# Maximum gap near the Fermi level, distance to the site's neighbours and substitution energy of zinc-doped crystals, calculated values

Calculated maximum gap near the Fermi level, distance to the site's neighbours and substitution energy of 9 zinc-doped crystals are collected in the table. All values were obtained with PBE+D3(BJ) in GPAW.

```
crystal    crystal structure                      defect  max. gap near the Fermi level (eV)  mean distance to neighbours (Å)  substitution energy (eV)
GaS                     R-3m  Zn-doped, cell of 28 atoms                                1.19                           2.3649                     0.806
Ga4SeS3                   Cm  Zn-doped, cell of 32 atoms                                0.99                           2.4087                     0.834
GaInS2                   R3m  Zn-doped, cell of 28 atoms                                0.78                           2.4331                     0.686
Al4TeSeS2               P3m1  Zn-doped, cell of 32 atoms                                0.72                           2.4235                     0.876
Ga8Se5S3                P3m1  Zn-doped, cell of 48 atoms                                0.53                           2.4287                     0.809
GaInSeS                  R3m  Zn-doped, cell of 28 atoms                                0.49                           2.4462                     0.642
In4TeSe2S               P3m1  Zn-doped, cell of 32 atoms                                0.36                           2.5311                     0.568
GaIn3Se3S               P3m1  Zn-doped, cell of 32 atoms                                0.36                           2.5154                     0.536
GaInSe2                  R3m  Zn-doped, cell of 28 atoms                                0.22                           2.5226                     0.559
```

Crystals with a larger maximum gap near the Fermi level tend to have a smaller distance to the site's neighbours. Compared with Zn-doped Al4TeSeS2, Zn-doped GaInS2 has a larger maximum gap near the Fermi level (0.78 eV against 0.72 eV) but a larger distance to the site's neighbours (2.4331 Å against 2.4235 Å), contrary to the trend. Zn-doped In4TeSe2S has the largest distance to the site's neighbours in the table, and Zn-doped GaS has the smallest distance to the site's neighbours. The 5 crystals that contain indium have a mean distance to the site's neighbours of 2.4897 Å, compared with 2.4064 Å for the others.

All defects are treated as neutral, with energies given for atoms exchanged with the pure elements.